Table of maximum shift of a host atom, outward shift of the neighbours and defect formation energy for boron vacancies

Calculations with PET-OMat-S in UPET gave the maximum shift of a host atom, outward shift of the neighbours and defect formation energy of 11 boron vacancies shown in the table.

| crystal | crystal structure | defect | max. shift of a host atom (Å) | mean outward shift of neighbours (Å) | defect formation energy (eV) |
|---|---|---|---|---|---|
| Mg6Zn2BN | P4/mmm | B vacancy, cell of 39 atoms | 0.126 | -0.03 | -1.54 |
| MoB2 | P6_3/mmc | B vacancy (site 2 of 3), cell of 47 atoms | 0.051 | -0.04 | 0.38 |
| GaB2AsN2 | Cm | B vacancy (2-fold site), cell of 35 atoms | 0.447 | 0.36 | 0.49 |
| ScRuB | P-62m | B vacancy (9-fold site), cell of 26 atoms | 0.108 | 0.02 | 0.83 |
| AlBAs2 | P-4m2 | B vacancy, cell of 31 atoms | 0.158 | -0.02 | 0.91 |
| RuReB4 | P-6m2 | B vacancy (site 2 of 2), cell of 23 atoms | 0.044 | -0.03 | 1.99 |
| MgAl3B8 | Pmmm | B vacancy (site 3 of 3), cell of 47 atoms | 0.141 | 0.11 | 2.37 |
| TaMnB4 | R3m | B vacancy (site 2 of 4), +1% biaxial strain in the (0001) plane, cell of 23 atoms | 0.183 | 0.17 | 2.37 |
| GaBN2 | P3m1 | B vacancy, cell of 35 atoms | 0.443 | -0.03 | 5.61 |
| BN | wurtzite | B vacancy, cell of 35 atoms | 0.160 | 0.15 | 8.00 |
| Mg3B2O6 | Pnnm | B vacancy, cell of 43 atoms | 0.283 | 0.25 | 10.07 |

Among the crystals listed, outward shift of the neighbours is largest for the B vacancy in GaB2AsN2 and smallest for the B vacancy in MoB2, with 0.36 Å and -0.04 Å respectively. In most cases, the larger the outward shift of the neighbours, the larger the maximum shift of a host atom. The B vacancy in MgAl3B8 departs from the tendency relative to the B vacancy in GaBN2: outward shift of the neighbours 0.11 Å against -0.03 Å, maximum shift of a host atom 0.141 Å against 0.443 Å. Its maximum shift of a host atom is thus smaller although its outward shift of the neighbours is larger. Defect energies are for neutral defects, with atoms exchanged with the pure elements.